### Computed distance to the site's neighbours and maximum gap near the Fermi level for a set of point defects in crystals that contain lead

The table below lists the distance to the site's neighbours and maximum gap near the Fermi level of 15 point defects in crystals that contain lead. All values were calculated with PBE in VASP.

```
crystal    crystal structure                                            defect  mean distance to neighbours (Å)  max. gap near the Fermi level (eV)
CdPbF4                  R-3m                                            25% Ga                             2.34                               3.094
Pb6SeS5                P-3m1                                          16.7% Cu                             2.87                               0.693
PbSe               rock salt                        Te-doped, cell of 32 atoms                             3.20                               0.401
BaPbSeS                  R3m                        Ca-doped, cell of 28 atoms                             3.00                               1.696
MgPbSeS                  R3m                        As-doped, cell of 28 atoms                             2.80                               0.688
ZrTiPb2O6               Pmm2                                           8.33% N                             2.14                               1.648
SnPb3S4               P4/mmm                                             25% I                             3.21                               0.411
Ag2PbO2                 C2/c                                          12.5% Zn                             1.88                               1.378
Pb4SeS3                 R-3m                                          6.25% Au                             2.94                               0.383
La2PbS4                I-42d                        Au-doped, cell of 28 atoms                             3.06                               1.454
BaZr2PbO6               Pmm2                                           8.33% F                             2.27                               3.430
PbTiO3                  P4mm                                          12.5% Sb                             2.14                               2.137
Pb2TeS                  R-3m  25% Se, −1.5% biaxial strain in the (0001) plane                             3.07                               0.346
SiPbB2O6                 R-3                        Sb-doped, cell of 40 atoms                             2.58                               2.868
ZrFe2PbO6                 R3                        Ba-doped, cell of 40 atoms                             2.68                               0.853
```

The largest distance to the site's neighbours in the table is found for SnPb3S4 with 25% I (3.21 Å), and the smallest distance to the site's neighbours for Ag2PbO2 with 12.5% Zn (1.88 Å). A larger maximum gap near the Fermi level mostly goes with a smaller distance to the site's neighbours in this table, but not in every case.

Not all crystals follow the trend, as Sb-doped SiPbB2O6 and Ag2PbO2 with 12.5% Zn show. The maximum gap near the Fermi level is larger for Sb-doped SiPbB2O6 (2.868 eV versus 1.378 eV), but the distance to the site's neighbours of Sb-doped SiPbB2O6, 2.58 Å, is larger than that of Ag2PbO2 with 12.5% Zn, 1.88 Å. The table can be split into the 6 crystals that contain oxygen and the rest. The mean distance to the site's neighbours is 2.28 Å for the first group and 2.94 Å for the second.